# Band gaps for a set of crystals of space group Pm that contain nitrogen

For 11 crystals of space group Pm that contain nitrogen, band gaps were calculated with r2SCAN using VASP 6.6.1. The results are given below. All structures were first relaxed with PBEsol and then used as input. The column for mean atomic mass is computed from the formula alone.

| crystal | mean atomic mass (u) | band gap (eV) |
|---|---|---|
| Zr4HfWN6 | 68 | 0.0 |
| Hf3Ti2WN6 | 75 | 0.0 |
| Y2GaBN4 | 39 | 2.1 |
| AlGaPN | 35 | 0.5 |
| Y2Sc3Al2InN8 | 37 | 1.1 |
| AlIn2SbN2 | 68 | 0.0 |
| YScAl4N6 | 27 | 1.8 |
| Ge3Sn3N8 | 49 | 1.2 |
| Zr2NbCN2 | 53 | 0.0 |
| AlGa2InP2N2 | 46 | 0.6 |
| NbW2CN2 | 83 | 0.0 |

- A larger band gap mostly goes with a lower mean atomic mass in this table.
- Compared with AlGaPN, Ge3Sn3N8 has a larger band gap (1.2 eV against 0.5 eV) but a higher mean atomic mass (49 u against 35 u), contrary to the tendency.
- The mean band gap is 1.7 eV among the 3 crystals that contain yttrium and 0.3 eV among the rest.